The 7 crystals that contain oxygen below are listed with their band gaps, computed by G0W0@PBE in VASP. Crystal structures were relaxed beforehand with r2SCAN. The column of mean atomic mass is obtained directly from the composition.

```
crystal,structure,band gap (eV),mean atomic mass (u)
Ti2SnPbO6,P4/mmm,2.21,52
TiO2,P3_221,5.61,27
Sb2O3,P-3m1,0.56,58
YNbO4,P2_1,4.13,41
CaHClO,P6_3mc,7.86,23
BaSrZr2O6,Pmm2,4.68,50
ScAlO3,cubic perovskite,3.03,24
```

- Extremes of band gap: maximum 7.86 eV (CaHClO), minimum 0.56 eV (Sb2O3).
- Crystals with a higher mean atomic mass tend to have a smaller band gap.
- Counter to this, BaSrZr2O6 combines a higher mean atomic mass than ScAlO3 (50 u against 24 u) with a larger band gap (4.68 eV against 3.03 eV).

These results do not establish that every crystal listed can be made. Some of the crystals exist only on paper.